The table lists the minimum optical phonon frequency, band gap, density and maximum zone-centre phonon frequency without LO shift of 8 crystals that contain oxygen, which we calculate with PBEsol in VASP.

```
crystal            min. optical phonon at Γ (cm⁻¹)  band gap (eV)  density (g/cm³)  max. phonon at Γ, no LO shift (cm⁻¹)
NaYO2 (P6_3/mmc)                               -92           1.95            3.568                                   585
HgPb2TeO6 (Fm-3m)                             -220           0.00            9.665                                   722
K3As5O9 (P31m)                                  34           2.93            3.110                                   836
Mg5ZnO6 (P4/mmm)                               121           2.75            4.162                                   648
CsCuO (Cmcm)                                    36           1.10            4.621                                   623
MnO (P4_2/mmc)                                 204           0.00            5.425                                   622
CoPdO2 (R-3m)                                  161           0.00            8.134                                   691
Zr2TiSiO8 (I-4m2)                              107           3.60            4.621                                   948
```

Sorting the rows by band gap shows that the density mostly drops along the way, so a larger band gap tends to mean a lower density. Zr2TiSiO8 and NaYO2 go against this tendency: Zr2TiSiO8 has the larger band gap (3.60 eV against 1.95 eV), yet its density is higher, 4.621 g/cm³ against 3.568 g/cm³. The density is highest for HgPb2TeO6, at 9.665 g/cm³, and lowest for K3As5O9, at 3.110 g/cm³.

Where the phonon table shows a negative frequency, we read it as an imaginary one. It indicates that the structure, in this form, is not stable.